# Density and minimum optical phonon frequency of crystals that contain selenium

For 15 crystals that contain selenium, the density and minimum optical phonon frequency were computed at the PET-OMat-S level with UPET. The results are collected in the table.

```
crystal              density (g/cm³)  min. optical phonon at Γ (cm⁻¹)
Hg2Pb2Se3S (Pm)                7.444                            25.80
Hg5TeSeS3 (R3m)                7.324                            15.79
BaHg2SnSe4 (I222)              6.542                            20.66
Sb2As2Te4SeS (Imm2)            6.070                          -102.20
Ba2TaAlSe6 (P4/mmm)            5.905                           -65.94
GeSnSe2 (R-3m)                 5.754                           -78.46
Sn2SeS (Pmm2)                  5.399                           -79.56
BeCd5Te4Se2 (P3m1)             5.388                            20.91
Sc2TeSe (R-3m)                 5.338                           113.27
MgZnCd3Te4Se (C222)            5.077                            31.13
BeCd2Se2S (Imm2)               4.937                            43.62
Zn4Se3S (P-43m)                4.843                            72.64
AlCdSbSe (R3m)                 4.718                            40.48
Zn5TeSeS3 (Imm2)               4.626                            46.84
Mg3ZnSe4 (R-3m)                4.587                            37.32
```

The density ranges from 4.587 g/cm³ for Mg3ZnSe4 to 7.444 g/cm³ for Hg2Pb2Se3S. Where the density is higher, the minimum optical phonon frequency is, as a rule, lower.

Against this trend, the minimum optical phonon frequency of Hg2Pb2Se3S (25.80 cm⁻¹) is higher than that of Sn2SeS (-79.56 cm⁻¹), even though the density of Hg2Pb2Se3S (7.444 g/cm³) is higher than that of Sn2SeS (5.399 g/cm³). For Sc2TeSe relative to Mg3ZnSe4, too, the tendency is not observed. With 5.338 g/cm³ against 4.587 g/cm³, the density of Sc2TeSe is higher, whereas its minimum optical phonon frequency of 113.27 cm⁻¹ is higher than the value of 37.32 cm⁻¹ found for Mg3ZnSe4. The phonon frequencies are tabulated with imaginary values given a negative sign. Any such value is to be read as a sign that the structure cannot remain stable in this form.